# Density and volume per atom for a set of crystals of space group P4/mmm that contain tellurium

For 11 crystals of space group P4/mmm that contain tellurium, the table gives density and volume per atom. The values come from MACE-MPA-0 calculations run in MACE. The mean atomic mass follows directly from each formula and is not a result of the calculations.

```
crystal     density (g/cm³)  mean atomic mass (u)  volume per atom (Å³)
In2Pt8Te               16.5                   174                  17.5
CdPb3Te4                7.6                   156                  33.9
Pb4Te2SeS               7.7                   149                  32.4
GePb3Te2S2              7.0                   127                  29.9
Sn4Te3Se                6.2                   117                  31.5
Cd2TeSe                 6.8                   108                  26.4
GaCuTeSe                6.7                    85                  21.1
La8Te3SO8               6.4                    83                  21.6
BaSrCuTeO2              5.9                    75                  21.1
NbTeF2                  4.7                    65                  22.9
Ca6P2TeC                2.4                    44                  30.1
```

The highest density in the table belongs to In2Pt8Te, at 16.5 g/cm³, and the lowest to Ca6P2TeC, at 2.4 g/cm³. As a rule, the entries with a higher density are also those with a higher mean atomic mass. GaCuTeSe and Sn4Te3Se go against this: GaCuTeSe has the higher density of the two (6.7 g/cm³ against 6.2 g/cm³), yet its mean atomic mass is lower, 85 u against 117 u. Although the atoms of Sn4Te3Se are heavier than those of GaCuTeSe, each takes up 31.5 Å³ against 21.1 Å³. Since density is mean atomic mass divided by volume per atom, this larger volume makes Sn4Te3Se the less dense crystal.